**Formation energy and shear modulus across a set of crystals of space group Pm**

We take 9 crystals of space group Pm and compare their formation energy and shear modulus, calculated with PET-MAD-S 1.6+D3(BJ) using UPET. Calculations like these do not tell us whether all of these crystals can actually be made. Some of them exist only on paper.

| crystal | formation energy (eV/atom) | shear modulus (GPa) |
|---|---|---|
| Sb4TeSeS2I4 | −0.4809 | 10 |
| Hg4Se3S | −0.2479 | 13 |
| Ga2In2TeSe3 | −0.5921 | 16 |
| Bi2Sb2TeSe3S2 | −0.3445 | 18 |
| Bi4Sb4TeSe6S5 | −0.3500 | 19 |
| In4Se3S | −0.6739 | 21 |
| Ba7SrZn4S12 | −2.0778 | 29 |
| Al6SbAsP4 | −0.5707 | 41 |
| YSc4AlN6 | −2.0293 | 142 |

- A higher shear modulus usually comes with a lower formation energy here, with some exceptions.
- Bi2Sb2TeSe3S2 breaks this: its shear modulus is higher than that of Sb4TeSeS2I4, 18 GPa against 10 GPa, yet its formation energy is higher, −0.3445 eV/atom against −0.4809 eV/atom.
- Averaged over the 6 crystals that contain selenium, the shear modulus is 16 GPa, against 71 GPa for the rest.